The table below lists the band gap and electronic permittivity of 8 crystals of space group R3m, all calculated with r2SCAN in the unnamed code. The geometries come from an earlier relaxation with PBEsol.

```
crystal	band gap (eV)	electronic relative permittivity
Ba2ClF3	6.6	2.39
Ca2ClF3	6.7	2.40
Ca2BrF3	5.3	2.56
Pb2ClF3	4.4	3.42
CsPbCl3	2.3	3.64
Si2GeN4	3.1	5.35
ZrSi2N4	2.6	7.08
AlGaAsP	1.7	8.94
```

The table spans band gap values from 1.7 eV for AlGaAsP up to 6.7 eV for Ca2ClF3. Crystals with a higher electronic permittivity tend to have a smaller band gap, though there are exceptions. Exceptions exist. For Ca2ClF3, the electronic permittivity is 2.40 and the band gap 6.7 eV, for Ba2ClF3 they are 2.39 and 6.6 eV, so the electronic permittivity of Ca2ClF3 is higher while its band gap is larger.